Crystals that contain hydrogen: density and Debye temperature

Please find below the density and Debye temperature of 8 crystals that contain hydrogen, which I calculated with WC in SIESTA 5.4.2. The column for mean atomic mass requires no calculation, since it follows from the formula.

| crystal | structure | density (g/cm³) | elastic Debye temperature (K) | mean atomic mass (u) |
|---|---|---|---|---|
| CsH | rock salt | 3.621 | 158.69 | 66.96 |
| RbH | rock salt | 2.746 | 187.56 | 43.24 |
| NbH2 | fluorite | 6.780 | 596.56 | 31.64 |
| KH | rock salt | 1.501 | 317.19 | 20.05 |
| VH2 | fluorite | 4.833 | 829.72 | 17.65 |
| Li4AsH | I4_1/a | 1.913 | 338.10 | 17.28 |
| NaH | rock salt | 1.431 | 516.04 | 12.00 |
| LiH | rock salt | 0.822 | 1216.44 | 3.97 |

There is a general tendency for the Debye temperature to be lower where the mean atomic mass is higher. This does not hold for NbH2 and Li4AsH. The mean atomic mass of NbH2 is higher, at 31.64 u against 17.28 u, but its Debye temperature is higher, at 596.56 K against 338.10 K. The Debye temperature ranges from 158.69 K for CsH to 1216.44 K for LiH.